This table covers 9 crystals of four elements. Their maximum atomic spin moments were calculated in SIESTA at the optB88-vdW level. Prior to these calculations, each structure was relaxed using PBEsol. No calculation is needed for the mean atomic mass, which the formula fixes.

```
crystal      structure  mean atomic mass (u)  max. spin moment of an atom (μB)
HfTiNb2O8         Pmm2                  45.0                              0.49
Zr2HfVO8         I-42m                  45.0                              0.91
BaSr2Ru3O9      P4/mmm                  50.7                              1.23
Nb2CrWN4          Fmm2                  59.7                              1.38
Ca2Ti2MnO8        C2/m                  27.6                              2.68
MnFe2Ni12Pt       R-3m                  66.6                              2.93
CdFeSO             R3m                  54.1                              3.32
MnFeCo3Pd3        Amm2                  75.9                              3.35
Li2MnFeO4           P2                  23.6                              3.52
```

The largest maximum atomic spin moment in the table belongs to Li2MnFeO4 (3.52 μB), the smallest to HfTiNb2O8 (0.49 μB). Within this set, mean atomic mass and maximum atomic spin moment appear unrelated. Taken as a group, the 4 crystals that contain iron have a mean maximum atomic spin moment of 3.28 μB, while the others have one of 1.34 μB.